Mean nearest-neighbour distance and density of crystals that contain bismuth

Table entries give the mean nearest-neighbour distance and density for 16 crystals that contain bismuth. These values come from PBE calculations carried out in the unnamed plane-wave code. The mean atomic mass is determined by the formula and does not depend on the calculations. PBE usually gives volumes slightly larger than measured ones. The calculated densities are therefore slightly too low.

| crystal | structure | mean nearest-neighbour distance (Å) | mean atomic mass (u) | density (g/cm³) |
|---|---|---|---|---|
| ZnCdBi4 | F222 | 2.8896 | 168.95 | 8.325 |
| Ga3Bi2P | Imm2 | 2.5293 | 109.68 | 6.346 |
| PtBi | NiAs type | 2.8476 | 202.03 | 14.180 |
| GaIn4Bi3As2 | I-4m2 | 2.7875 | 130.58 | 6.317 |
| HfPdBi | I4mm | 2.9199 | 164.63 | 12.267 |
| FeRuBi2O6 | R3 | 2.0853 | 67.09 | 8.683 |
| LaAl2BiO6 | P-3m1 | 1.9773 | 49.78 | 6.120 |
| PtBi2 | P31m | 2.8166 | 204.35 | 12.494 |
| Zr3Mn3Bi2 | R32 | 2.7858 | 107.06 | 8.945 |
| BiAs | C2/m | 2.7190 | 141.95 | 8.010 |
| Sr2NbBiO6 | P4/mmm | 2.2459 | 57.31 | 6.108 |
| GaInAg9Bi | P3m1 | 2.9286 | 113.70 | 9.778 |
| GaInBiP | R3m | 2.5380 | 106.12 | 5.930 |
| AgBiO2 | P6_3/mmc | 2.1589 | 87.21 | 7.639 |
| Li6BiSb | P-6m2 | 2.7355 | 46.55 | 3.779 |
| Nb3Bi | Pm-3n | 2.7656 | 121.92 | 10.444 |

The mean nearest-neighbour distance and the mean atomic mass tend to increase together. GaInAg9Bi and PtBi2 run against this tendency. GaInAg9Bi has the larger mean nearest-neighbour distance (2.9286 Å against 2.8166 Å), yet its mean atomic mass is lower (113.70 u against 204.35 u). The tendency is broken once more by Li6BiSb in comparison with AgBiO2. Of the two, Li6BiSb shows the larger mean nearest-neighbour distance, 2.7355 Å as opposed to 2.1589 Å. Its mean atomic mass of 46.55 u is lower than that of AgBiO2, which is 87.21 u. The mean nearest-neighbour distance hardly separates GaIn4Bi3As2 (2.7875 Å) from PtBi2 (2.8166 Å). The mean atomic mass does, with 130.58 u against 204.35 u.